Calculated values of effective electron mass and band gap follow for 8 crystals of four elements. Method: LDA. Program: GPAW. Before these calculations, each structure was relaxed using PBE. Unlike the other columns, mean atomic mass follows from the formula alone.

```
crystal,electron mass (mₑ),band gap (eV),mean atomic mass (u)
BaSrHf2O6 (P4/nbm),0.5,3.66,67.79
HfTa2ZnO8 (P2),1.4,3.41,61.15
TiSnPb2O6 (P4/mmm),0.3,2.14,67.70
Hf2SiPbO8 (P2),0.7,1.95,60.02
Ba2HfPbO6 (Fm-3m),0.3,1.91,75.63
LuScBi2O6 (P3m1),0.4,1.62,73.39
BaZn4Pb7S12 (Pm),0.3,1.22,93.08
CaCdAsBr (Pmm2),0.2,0.90,76.83
```

The smallest band gap is that of CaCdAsBr, 0.90 eV. The largest is that of BaSrHf2O6, 3.66 eV. As a rule, though with exceptions, a crystal with a higher mean atomic mass here has a smaller band gap. BaSrHf2O6 goes against this. Its mean atomic mass is higher than that of Hf2SiPbO8 (67.79 u against 60.02 u), yet its band gap is larger (3.66 eV against 1.95 eV). Taking the 4 crystals that contain hafnium, the band gap averages 2.73 eV, against 1.47 eV for the remainder. The mean atomic mass hardly differs between BaSrHf2O6 and TiSnPb2O6, 67.79 u and 67.70 u. Their band gap does: 3.66 eV and 2.14 eV.